# Single layers that contain iodine: electron affinity, band gap and ionisation energy

Below are the electron affinity, band gap and ionisation energy for 6 single layers that contain iodine. All values were calculated with PBE using VASP. Before these calculations, the structures had been relaxed with another method, PBEsol.

```
crystal     electron affinity (eV)  band gap (eV)  ionisation energy (eV)
PbI2                         3.755           2.53                    6.29
Na2ReIBr5                    5.062           1.09                    6.16
Na2ReI3Br3                   5.062           1.00                    6.06
Na2ReI6                      5.083           0.95                    6.04
Na2ReI4Br2                   5.076           0.96                    6.03
NbSeSI2                      3.764           1.37                    5.13
```

In most cases, a crystal with a larger band gap has a smaller electron affinity. Of all the crystals listed, Na2ReI6 has the largest electron affinity (5.083 eV) and PbI2 the smallest (3.755 eV).